# How crystals that contain iron compare in volume per atom, density and maximum atomic spin moment

The table below lists the volume per atom, density and maximum atomic spin moment of 20 crystals that contain iron, all calculated with PBEsol in VASP.

```
crystal      structure  volume per atom (Å³)  density (g/cm³)  max. spin moment of an atom (μB)
YAl8Fe4         I4/mmm                  14.2              4.8                               1.4
Cr3Ga2Fe3         Amm2                  11.7              8.2                               1.8
Al2Fe3Mo3         R-3m                  13.0              8.1                               1.9
La4Mn3FeSi4       Pmm2                  19.6              6.3                               1.9
Fe6AuSn4          R-3m                  15.5              9.8                               2.2
FeNiMo            P3m1                  12.5              9.3                               2.3
Fe2NiPdB2           Cm                   9.5              8.7                               2.3
FeCo          I4_1/amd                  10.8              8.8                               2.4
Fe6PbBi          P-6m2                  14.6             10.7                               2.4
Fe5Co3Ni2         Cmmm                  10.8              8.8                               2.5
Fe2Co3Ni3         P4mm                  10.6              9.1                               2.7
Fe4Co5Ni        P4/mmm                  10.8              8.8                               2.7
Fe8Co4NiPd3       Pmm2                  11.7              9.4                               2.7
AlInFe2Co4        R-3m                  11.9              8.5                               2.7
NdFeCoGe2        I-4m2                  16.0              8.4                               3.0
MnFeRh2         P4/mmm                  13.0             10.1                               3.3
Mg2FeNiF8         Immm                  11.2              3.9                               3.7
TaFeSn2O6        Fm-3m                  12.5              7.6                               3.9
MnFe4CoO8        F-43m                   9.4              5.9                               4.0
DyLuFe4          F-43m                  14.5             10.7                               5.0
```

Knowing the volume per atom of a crystal here says little about its maximum atomic spin moment.